In this example, 16 crystals with the wurtzite structure are compared. Their lattice parameter c, mean nearest-neighbour distance and band gap were calculated with LDA, using GPAW 26.7.0.

| crystal | c (Å) | mean nearest-neighbour distance (Å) | band gap (eV) |
|---|---|---|---|
| LiF | 4.634 | 1.8480 | 7.48 |
| BS | 4.528 | 1.8835 | 0.00 |
| ZnO | 5.138 | 1.9376 | 0.81 |
| TaN | 5.990 | 1.9520 | 0.00 |
| CdO | 5.558 | 2.1517 | 0.00 |
| BSb | 6.009 | 2.2331 | 0.77 |
| ZnS | 6.132 | 2.2890 | 2.22 |
| LiCl | 6.049 | 2.3149 | 5.79 |
| SiGe | 6.413 | 2.3818 | 0.32 |
| ZrCl | 8.725 | 2.5442 | 0.00 |
| ZrAs | 7.749 | 2.5795 | 0.00 |
| GeSn | 7.012 | 2.6134 | 0.00 |
| AgBr | 6.918 | 2.6135 | 0.69 |
| HgSe | 7.021 | 2.6286 | 0.00 |
| AlSb | 7.079 | 2.6378 | 1.01 |
| AgI | 7.361 | 2.7560 | 1.09 |

A clear link between band gap and lattice parameter c is not apparent in this set of crystals.